For 12 crystals that contain tellurium, the minimum direct gaps were determined by calculation. The method was PBE and the code was ABINIT. The geometries used here were obtained from earlier relaxations with PBEsol. Unlike the other columns, the mean atomic mass is determined by the formula and not by calculation.

```
crystal        structure  minimum direct gap (eV)  mean atomic mass (u)
SnPb4TeS4            R3m                      0.2                120.33
Pb5TeSe4            C2/m                      0.4                147.95
Zn2Cd2TeSe3         P3m1                      0.6                 90.01
CdPb3Te4            R-3m                      0.7                155.55
CdTe         zinc blende                      0.7                120.00
Al2Te3                R3                      0.8                 87.35
Mg2Cd2TeSe3         P3m1                      1.0                 79.74
Zn4TeSe3           P-43m                      1.1                 78.25
AlAgTe2            I-42d                      1.2                 97.51
ZnTe            wurtzite                      1.4                 96.49
Zn6TeSe3S2            C2                      1.4                 68.41
Ba2CaTeO6           I4/m                      3.2                 53.83
```

Across the table, the minimum direct gap spans from 0.2 eV in SnPb4TeS4 up to 3.2 eV in Ba2CaTeO6. A larger minimum direct gap is, for the most part, accompanied by a lower mean atomic mass. Comparing AlAgTe2 with Al2Te3 illustrates a departure from the trend. With a minimum direct gap of 1.2 eV against 0.8 eV, AlAgTe2 might be expected to follow the pattern, yet its mean atomic mass of 97.51 u is higher than the 87.35 u found for Al2Te3. Another deviation concerns ZnTe and Mg2Cd2TeSe3. Although the minimum direct gap of ZnTe is larger (1.4 eV versus 1.0 eV), its mean atomic mass is higher (96.49 u versus 79.74 u). The 3 crystals that contain lead have a mean minimum direct gap of 0.4 eV, compared with 1.3 eV for the remainder.